This table covers 18 crystals of three elements. Its columns give the elastic constant C13, Debye temperature, Poisson's ratio and bulk modulus. The numbers come from PET-OMat-S calculations run in UPET 0.3.1.

```
crystal   structure  C13 (GPa)  elastic Debye temperature (K)  Poisson's ratio  bulk modulus (GPa)
ZrSn3S8        R-3m       15.8                            273             0.24                36.4
La2ZnAg      P4/mmm       34.6                            194             0.30                45.3
Ga7Sb4P3        R3m       25.6                            285             0.25                52.8
LiScS2         R-3m       23.9                            452             0.24                54.3
ScCuSe2       I-42d       54.6                            169             0.42                58.0
Ga6SbP5        P3m1       30.3                            361             0.25                66.5
GdYP2          R-3m       53.6                            353             0.23                79.3
TiNiSi4        R-3m       72.7                            534             0.28               121.3
AlIn2N3        P3m1       74.3                            461             0.29               136.2
Al5Ni4Pt     P4/mmm      146.5                            413             0.33               163.3
Fe6CoPt      P4/mmm      143.9                            387             0.31               166.0
HfCo2Si      P4/mmm      151.0                            357             0.34               182.2
Rh4SiAs        R-3m      165.7                            354             0.35               191.3
MnFe2Co       P-6m2      106.7                            566             0.23               198.1
MnAlRu6      P4/mmm      187.3                            415             0.32               230.5
TiTa3N2        P3m1      172.4                            372             0.33               237.7
HfTi4N5        I4/m      141.8                            688             0.27               263.9
Zr2Ru3N5       R-3m      190.6                            623             0.28               285.9
```

A pattern appears when we sort by elastic constant C13. As the elastic constant C13 becomes higher, the bulk modulus mostly becomes higher. Some crystals may break the pattern. Be careful with this trend. For Rh4SiAs, the elastic constant C13 is 165.7 GPa and the bulk modulus is 191.3 GPa. For HfTi4N5, the elastic constant C13 is 141.8 GPa and the bulk modulus is 263.9 GPa. Here the higher elastic constant C13 comes with a bulk modulus that is lower. Which crystal has the highest bulk modulus? The answer is Zr2Ru3N5, with 285.9 GPa. The lowest bulk modulus is found for ZrSn3S8, with 36.4 GPa. The table contains 4 crystals that contain nitrogen. For these, the mean bulk modulus comes to 230.9 GPa. For all others it comes to 117.5 GPa.